**Crystals of space group C2/m: calculated mean nearest-neighbour distance, effective hole mass, density and effective electron mass**

The following table reports calculated values of the mean nearest-neighbour distance, effective hole mass, density and effective electron mass for 8 crystals of space group C2/m, obtained at the PBEsol level in VASP.

| crystal | mean nearest-neighbour distance (Å) | hole mass (mₑ) | density (g/cm³) | electron mass (mₑ) |
|---|---|---|---|---|
| Be3CdF8 | 1.7190 | 3.03 | 4.404 | 0.6 |
| V2Cd2O7 | 1.8059 | 1.97 | 4.715 | 1.4 |
| Hf2SiGeO8 | 1.8695 | 1.69 | 7.718 | 0.4 |
| Y2Hf2O7 | 2.0056 | 1.63 | 6.141 | 0.5 |
| Al3Cu2AgO6 | 1.8881 | 1.42 | 5.558 | 0.6 |
| Hg6Si2O7 | 1.8464 | 0.74 | 9.014 | 0.4 |
| Y6ScInN8 | 2.3669 | 0.51 | 6.103 | 0.3 |
| Sc3BiN4 | 2.2226 | 0.40 | 6.627 | 0.5 |

The data suggest that the effective hole mass is generally smaller in crystals whose mean nearest-neighbour distance is larger. One pair that goes against it is Y2Hf2O7 and Hg6Si2O7. Although Y2Hf2O7 has the larger mean nearest-neighbour distance, 2.0056 Å compared with 1.8464 Å, its effective hole mass of 1.63 mₑ is larger than the 0.74 mₑ of Hg6Si2O7. At one end of the range of mean nearest-neighbour distances stands Y6ScInN8 with 2.3669 Å, at the other Be3CdF8 with 1.7190 Å.